Below are distance to the site's neighbours, substitution energy and change in volume per atom of 11 bismuth-doped crystals that contain selenium. We calculated them with GPAW 26.7.0 at the PBE+D3(BJ) level.

<table>
<tr><th>crystal</th><th>crystal structure</th><th>defect</th><th>mean distance to neighbours (Å)</th><th>substitution energy (eV)</th><th>change in volume (%)</th></tr>
<tr><td>GaSe</td><td>R3m</td><td>Bi-doped, cell of 28 atoms</td><td>2.677</td><td>2.0</td><td>1.33</td></tr>
<tr><td>WMoSe2S2</td><td>P3m1</td><td>Bi-doped, cell of 24 atoms</td><td>2.687</td><td>2.4</td><td>4.31</td></tr>
<tr><td>NbMoTe2Se2</td><td>P-6m2</td><td>Bi-doped, cell of 24 atoms</td><td>3.012</td><td>0.5</td><td>0.09</td></tr>
<tr><td>Mo2Se3S</td><td>P3m1</td><td>Bi-doped, cell of 24 atoms</td><td>2.796</td><td>5.5</td><td>4.43</td></tr>
<tr><td>TiSn3Se8</td><td>P-3m1</td><td>Bi-doped, cell of 36 atoms</td><td>2.842</td><td>0.9</td><td>0.63</td></tr>
<tr><td>NbSeS</td><td>P-6m2</td><td>Bi-doped, cell of 24 atoms</td><td>2.708</td><td>4.0</td><td>4.32</td></tr>
<tr><td>ZrSnSe2S2</td><td>P3m1</td><td>Bi-doped, cell of 24 atoms</td><td>2.732</td><td>1.1</td><td>1.28</td></tr>
<tr><td>ZrSnSeS3</td><td>P3m1</td><td>Bi-doped, cell of 24 atoms</td><td>2.712</td><td>1.2</td><td>1.43</td></tr>
<tr><td>TaSnSe4</td><td>P2/m</td><td>Bi-doped, cell of 24 atoms</td><td>2.862</td><td>0.3</td><td>1.14</td></tr>
<tr><td>WMoSe4</td><td>C2/m</td><td>Bi-doped, cell of 24 atoms</td><td>2.758</td><td>5.2</td><td>5.07</td></tr>
<tr><td>InSe</td><td>P-6m2</td><td>Bi-doped, cell of 32 atoms</td><td>2.868</td><td>2.0</td><td>1.67</td></tr>
</table>

Where the substitution energy is higher, the change in volume per atom is usually larger too. Compare Bi-doped GaSe (substitution energy 2.0 eV, change in volume per atom 1.33 %) with Bi-doped ZrSnSeS3 (substitution energy 1.2 eV, change in volume per atom 1.43 %). Here the crystal with the higher substitution energy has the smaller change in volume per atom. We treat the defects as neutral. Defect energies refer to exchange of atoms with the pure elements.